# Calculated minimum direct gaps of crystals that contain tungsten

Calculations with TASK in GPAW gave the minimum direct gaps of 14 crystals that contain tungsten. The table below shows the results. The crystal structures had been relaxed with rev-vdW-DF2 before these calculations. The mean atomic mass was not computed in the calculations. It is derived from the formula.

\begin{tabular}{lrrr}
\hline
crystal & structure & mean atomic mass (u) & minimum direct gap (eV) \\
\hline
WMoTe2Se2 & P-6m2 & 115 & 0.758 \\
WMoTe4 & P-6m2 & 132 & 1.000 \\
WMo3Te8 & P-6m2 & 124 & 1.055 \\
WMo3Te8 & Pmm2 & 124 & 1.075 \\
WTe2 & P6\_3/mmc & 146 & 1.169 \\
WMoTe4 & C2/m & 132 & 1.185 \\
WMoSe4 & P-3m1 & 99 & 1.406 \\
WMoSe4 & P-6m2 & 99 & 1.421 \\
WMo3Se8 & P-6m2 & 92 & 1.440 \\
WMo3O8 & P-6m2 & 50 & 1.556 \\
WMoS4 & P-6m2 & 68 & 1.668 \\
WMo3S8 & P-6m2 & 61 & 1.688 \\
WSe2 & P6\_3/mmc & 114 & 1.739 \\
WS2 & P6\_3/mmc & 83 & 2.029 \\
\hline
\end{tabular}

Crystals with a higher mean atomic mass mostly have a smaller minimum direct gap. WTe2 and WMoTe2Se2 are an exception. WTe2 has the higher mean atomic mass (146 u against 115 u). Yet its minimum direct gap is larger, at 1.169 eV against 0.758 eV.